We ran r2SCAN+rVV10 calculations in VASP 6.6.1 for 11 single layers. The table shows the resulting band gap and ionisation energy. All crystal structures had been relaxed with PBE before these calculations.

```
crystal        band gap (eV)  ionisation energy (eV)
ZrSn3S8                1.064                     7.0
WMoO4                  1.206                     6.8
Bi2S3                  1.370                     6.7
TaRhS4                 0.677                     6.2
WMoS4                  1.831                     6.1
BiSb3Se6               0.798                     5.8
ZrHfTiSe6              0.422                     5.7
WMoSe4                 1.573                     5.5
ScBiSb2Te4Se2          1.103                     5.5
MgSnO2                 2.537                     5.4
WMoTe4                 1.160                     5.0
```

MgSnO2 has the largest band gap, at 2.537 eV. ZrHfTiSe6 has the smallest band gap, at 0.422 eV. There is no clear trend between ionisation energy and band gap among these crystals.